What follows is a table of maximum shift of a host atom and maximum gap near the Fermi level for 15 copper interstitials, computed with the unnamed plane-wave code at the r2SCAN level.

| crystal | crystal structure | defect | max. shift of a host atom (Å) | max. gap near the Fermi level (eV) |
|---|---|---|---|---|
| MgO | wurtzite | Cu interstitial, cell of 49 atoms | 1.039 | 2.584 |
| MgAlInO4 | R3m | Cu interstitial, cell of 29 atoms | 0.609 | 1.493 |
| Pb6Te2Se3S | P3m1 | Cu interstitial, cell of 49 atoms | 0.483 | 0.701 |
| ZnO | P4_2/mnm | Cu interstitial, cell of 33 atoms | 0.474 | 0.865 |
| LuTlSe2 | R-3m | Cu interstitial, cell of 29 atoms | 0.461 | 1.322 |
| TlCl | rock salt | Cu interstitial, cell of 33 atoms | 0.443 | 1.988 |
| InCuO2 | P6_3/mmc | Cu interstitial, cell of 33 atoms | 0.328 | 0.317 |
| In2Ge2O7 | Fd-3m | Cu interstitial, cell of 45 atoms | 0.323 | 0.507 |
| Sc2GaInO6 | R3 | Cu interstitial, cell of 41 atoms | 0.306 | 2.473 |
| Os3Sn15O14 | Cm | Cu interstitial, cell of 33 atoms | 0.245 | 1.713 |
| AlGa3Sb2P2 | Cm | Cu interstitial, cell of 33 atoms | 0.206 | 0.310 |
| Al5Ga2InAs2P6 | P1 | Cu interstitial, cell of 33 atoms | 0.116 | 0.908 |
| InP | zinc blende | Cu interstitial, cell of 33 atoms | 0.067 | 0.876 |
| Al4AsP3 | Amm2 | Cu interstitial, cell of 33 atoms | 0.060 | 1.554 |
| AlP | zinc blende | Cu interstitial, cell of 55 atoms | 0.053 | 1.838 |

The maximum shifts of a host atom do not follow the maximum gaps near the Fermi level in any clear way across this set. The Cu interstitial in ZnO and the Cu interstitial in InP have nearly the same maximum gap near the Fermi level, 0.865 eV and 0.876 eV, but clearly different maximum shifts of a host atom, 0.474 Å and 0.067 Å.